Calculated values of density of states near the Fermi level, density and mean nearest-neighbour distance for crystals of two elements

Using Quantum ESPRESSO, revPBE calculations were carried out for 11 crystals of two elements. The table holds their calculated density of states near the Fermi level, density and mean nearest-neighbour distance.

| crystal | structure | DOS within 0.2 eV of the Fermi level (states/eV per atom) | density (g/cm³) | mean nearest-neighbour distance (Å) |
|---|---|---|---|---|
| TaRu | CsCl type | 1.581 | 14.5 | 2.759 |
| Nb3Os | Pm-3n | 0.671 | 11.2 | 2.664 |
| NiRu2 | fluorite | 1.750 | 9.7 | 2.441 |
| ZrHf | WC type | 0.904 | 9.6 | 3.182 |
| MoAs | I4_1md | 0.753 | 8.5 | 2.571 |
| TiRh | WC type | 1.431 | 8.0 | 2.664 |
| YBi | rock salt | 0.150 | 7.7 | 3.185 |
| NiAs | NiAs type | 0.621 | 7.5 | 2.474 |
| AlMo | R-3m | 0.650 | 6.5 | 2.793 |
| AlNi | CsCl type | 0.437 | 5.8 | 2.520 |
| V2C | CdI2 type | 0.524 | 5.7 | 2.029 |

The highest density in the table belonged to TaRu (14.5 g/cm³), the lowest to V2C (5.7 g/cm³). The density mostly rose with the density of states near the Fermi level across the table. An exception appeared between TiRh and Nb3Os. The density of states near the Fermi level was 1.431 states/eV per atom for TiRh and 0.671 states/eV per atom for Nb3Os, but the density was 8.0 g/cm³ and 11.2 g/cm³, so the density of TiRh was lower. Likewise, AlMo showed the higher density of states near the Fermi level (0.650 states/eV per atom, compared with 0.150 states/eV per atom for YBi), while its density was lower (6.5 g/cm³, compared with 7.7 g/cm³).

revPBE usually gives volumes slightly larger than measured, and so densities slightly too low.